### Table: maximum gap near the Fermi level and maximum atomic spin moment of point defects in crystals that contain selenium

The following table covers 9 point defects in crystals that contain selenium. It shows their calculated maximum gap near the Fermi level and maximum atomic spin moment, obtained with HSE06 in VASP 6.6.1. A different method, r2SCAN, was used to relax the structures first.

```
crystal     crystal structure                                      defect  max. gap near the Fermi level (eV)  max. spin moment of an atom (μB)
MnGa2Se4                  I-4                  Cr-doped, cell of 35 atoms                               1.909                               4.5
Bi2SeO2                I4/mmm                                    3.85% Ru                               1.327                               3.6
CdSe                 wurtzite                                      25% Ti                               1.089                               1.6
GaSe                        –  Ga-on-Se antisite, sheet, cell of 36 atoms                               0.978                               0.2
As2Se3                      –                             6.25% Si, sheet                               0.791                               0.1
Cr4AlCuSe8              F-43m                                     12.5% I                               0.685                               3.4
InCuSe2                 I-42d                  Ni-doped, cell of 32 atoms                               0.536                               0.9
MgMnCr4Se8              F-43m                Cr vacancy, cell of 27 atoms                               0.276                               4.4
Cr2CdSe4               spinel                Cr vacancy, cell of 27 atoms                               0.267                               3.2
```

Cr-doped MnGa2Se4 has the largest maximum gap near the Fermi level in the table, 1.909 eV. At the other end, the Cr vacancy in Cr2CdSe4 has the smallest maximum gap near the Fermi level, 0.267 eV. Put the maximum gap near the Fermi level column next to the maximum atomic spin moment column and no pattern appears. In this set there is no clear link between them. Averaged over the 3 crystals that contain chromium, the maximum gap near the Fermi level is 0.409 eV. Averaged over all other crystals, it is 1.105 eV.